Summary of mean nearest-neighbour distance and surface energy for films with (11-20) faces that contain nitrogen

Using UPET 0.3.1 with PET-OMat-S+D3(BJ), we calculated the mean nearest-neighbour distance and surface energy of 17 films with (11-20) faces that contain nitrogen. The table summarizes the values.

<table>
<tr><th>crystal</th><th>crystal structure</th><th>film</th><th>mean nearest-neighbour distance (Å)</th><th>surface energy (J/m²)</th></tr>
<tr><td>ZrRuN2(11-20)</td><td>R-3m</td><td>6.6 Å</td><td>2.1094</td><td>3.096</td></tr>
<tr><td>AlN(11-20)</td><td>wurtzite</td><td>6.3 Å</td><td>1.8265</td><td>2.693</td></tr>
<tr><td>ScGaInN3(11-20)</td><td>P3m1</td><td>7.9 Å</td><td>2.1160</td><td>2.287</td></tr>
<tr><td>Y3AlN4(11-20)</td><td>R-3m</td><td>8.3 Å</td><td>2.1742</td><td>2.303</td></tr>
<tr><td>ScAl2InN4(11-20)</td><td>P3m1</td><td>5.0 Å</td><td>1.9244</td><td>1.894</td></tr>
<tr><td>MgSiN2(11-20)</td><td>P3m1</td><td>9.3 Å</td><td>1.7695</td><td>1.268</td></tr>
<tr><td>Al2PN(11-20)</td><td>R3m</td><td>3.4 Å</td><td>1.9323</td><td>0.718</td></tr>
<tr><td>AlGaInN3(11-20)</td><td>P3m1</td><td>7.6 Å</td><td>2.0462</td><td>2.185</td></tr>
<tr><td>ScInN2(11-20)</td><td>P3m1</td><td>7.1 Å</td><td>2.0669</td><td>1.758</td></tr>
<tr><td>In4AsP2N(11-20)</td><td>R3m</td><td>4.1 Å</td><td>2.3699</td><td>0.556</td></tr>
<tr><td>Sc3AlN4(11-20)</td><td>R-3m</td><td>4.7 Å</td><td>2.0829</td><td>3.379</td></tr>
<tr><td>AlBPN(11-20)</td><td>P3m1</td><td>4.7 Å</td><td>1.6871</td><td>1.730</td></tr>
<tr><td>GaAlN2(11-20)</td><td>P3m1</td><td>7.9 Å</td><td>1.8647</td><td>2.392</td></tr>
<tr><td>AlGaPN(11-20)</td><td>P3m1</td><td>7.0 Å</td><td>1.9731</td><td>0.698</td></tr>
<tr><td>Al2GaN3(11-20)</td><td>P3m1</td><td>6.2 Å</td><td>1.8398</td><td>2.498</td></tr>
<tr><td>Al2InN3(11-20)</td><td>P3m1</td><td>4.9 Å</td><td>1.8750</td><td>2.058</td></tr>
<tr><td>GaInN2(11-20)</td><td>P3m1</td><td>8.4 Å</td><td>1.9714</td><td>1.563</td></tr>
</table>

The largest mean nearest-neighbour distance in the table belongs to In4AsP2N(11-20) (2.3699 Å), and the smallest belongs to AlBPN(11-20) (1.6871 Å). Knowing the surface energy of a crystal in this table says little about its mean nearest-neighbour distance.